A table of Debye temperature, density, mean nearest-neighbour distance and formation energy for crystals of three elements

The table below gives the Debye temperature, density, mean nearest-neighbour distance and formation energy for 16 crystals of three elements. All numbers come from WC calculations run in GPAW.

```
crystal,structure,elastic Debye temperature (K),density (g/cm³),mean nearest-neighbour distance (Å),formation energy (eV/atom)
ScPdAs,half-Heusler,317,6.737,2.6263,-1.068
Ga5As4P,I-4,344,5.013,2.4214,-0.323
LaAlGa,P-6m2,345,5.439,2.7896,-0.588
Ga4As3P,Amm2,348,4.958,2.4211,-0.321
LiSc2Co,Heusler,354,4.021,2.7543,-0.164
ZrSiO4,F-43m,358,2.172,1.6858,-3.015
Si2GeSn,P-4m2,372,4.263,2.4729,0.113
Al4As3P,Amm2,409,3.386,2.4179,-0.487
Al3As2P,P3m1,420,3.279,2.4133,-0.498
ZrCoAs,half-Heusler,444,7.753,2.5017,-0.943
TiSiO4,F-43m,453,1.867,1.6608,-2.881
Al3AsP2,I-4m2,469,2.834,2.3902,-0.551
Al3P2N,P3m1,556,2.572,2.1334,-0.597
GaBP2,P-4m2,607,3.759,2.1119,-0.184
MgTiO3,cubic perovskite,751,3.614,2.0617,-2.588
GaB3P4,P-43m,771,3.432,2.0490,-0.202
```

The mean nearest-neighbour distance and the Debye temperature seem to move in opposite directions. There may be exceptions to this. The trend does not hold for Al3AsP2 and ZrSiO4. Al3AsP2 has a mean nearest-neighbour distance of 2.3902 Å, while ZrSiO4 has 1.6858 Å. However, Al3AsP2 has a Debye temperature of 469 K, which is higher than the 358 K of ZrSiO4. The tendency also fails for LiSc2Co and Ga5As4P. LiSc2Co has a mean nearest-neighbour distance of 2.7543 Å, while Ga5As4P has 2.4214 Å. So LiSc2Co has the larger mean nearest-neighbour distance. Its Debye temperature is higher, though, with 354 K against 344 K for Ga5As4P.